Calculations with r2SCAN in the unnamed code give the mean nearest-neighbour distance and density for the 6 crystals of space group Pm-3m that contain antimony in the table below. The mean atomic mass column is read off the formula of each crystal and was not calculated.

| crystal | mean atomic mass (u) | mean nearest-neighbour distance (Å) | density (g/cm³) |
|---|---|---|---|
| Y4BiSb3 | 116 | 3.118 | 6.37 |
| La4BiSb3 | 141 | 3.293 | 6.57 |
| La4Bi3Sb | 163 | 3.318 | 7.41 |
| SbO | 69 | 2.317 | 6.90 |
| Sb | 122 | 3.078 | 6.88 |
| Y4Bi3Sb | 138 | 3.146 | 7.36 |

The mean nearest-neighbour distance ranges from 2.317 Å for SbO up to 3.318 Å for La4Bi3Sb. Crystals with a higher mean atomic mass mostly have a larger mean nearest-neighbour distance as well. Sb and Y4BiSb3 go against this. Although Sb has the higher mean atomic mass of the two (122 u and 116 u), its mean nearest-neighbour distance of 3.078 Å is smaller than the 3.118 Å of Y4BiSb3.